## Worked example: volume per atom and density of crystals of space group I4/mmm that contain antimony

The table holds calculated volume per atom and density for 10 crystals of space group I4/mmm that contain antimony. The method was MACE-MPA-0, and the program was MACE 0.3.16. Unlike the other values, the mean atomic mass follows directly from the formula.

```
crystal     volume per atom (Å³)  density (g/cm³)  mean atomic mass (u)
Ba4Sb2O                   37.176              5.2                 115.5
BaMoSb2                   29.053              6.8                 119.2
LaScSb                    28.789              5.9                 101.9
SrPd2Sb2                  24.271              7.4                 108.8
La2SbO2                   22.901              6.3                  86.3
Sm2SbO2                   21.116              7.1                  90.9
PrNi2Sb2                  20.623              8.1                 100.4
Li3Sb                     17.638              3.4                  35.6
Ba2CuSb2O6                17.246              5.9                  61.6
Nb5SbO6                   13.530              7.0                  56.9
```

Crystals with a larger volume per atom mostly have a higher mean atomic mass as well. Not every pair follows the trend. Take La2SbO2 and PrNi2Sb2, with a volume per atom of 22.901 Å³ and 20.623 Å³. The mean atomic mass values are 86.3 u and 100.4 u. So the mean atomic mass of La2SbO2 is lower, against the trend. Now group the crystals. Those that contain barium number 3. Their volume per atom averages 27.825 Å³, against 21.267 Å³ for the others.